Here you find 16 crystals of space group P-4m2 that contain arsenic. For each of them, the Young's modulus and elastic constant C12 were calculated with SevenNet-0 in SevenNet, and the table shows the results.

```
crystal      Young's modulus (GPa)  C12 (GPa)
Al2SbAs                       58.0         33
Ga2AsP                        77.8         39
AlInAs2                       60.7         30
Al2Ga4As3P3                   83.2         40
Ga2SbAs                       47.7         26
Al3CuAs2Se2                   72.2         38
In2AsP                        57.8         32
Al6AsP5                       86.1         51
B2SbAs                       134.0         64
Al2AsP                        94.2         43
Mg2CuAgAs2                    33.5         70
In6AsP5                       71.9         33
B2AsP                        157.1         75
GaInAs2                       54.8         27
Na2CdFeAs2                    27.0         13
In2SbAs                       35.5         29
```

With 75 GPa, the elastic constant C12 of B2AsP is the highest in this table. The elastic constant C12 of Na2CdFeAs2, 13 GPa, is the lowest. The elastic constant C12 and the Young's modulus tend to move together in this table, although not every pair of crystals follows the pattern. Not every pair fits. Take Mg2CuAgAs2 (elastic constant C12 70 GPa, Young's modulus 33.5 GPa) and In6AsP5 (elastic constant C12 33 GPa, Young's modulus 71.9 GPa): Mg2CuAgAs2 has the higher elastic constant C12, yet its Young's modulus is lower.

The calculations say nothing about whether each of these crystals can be made. Some of them have so far existed only on paper.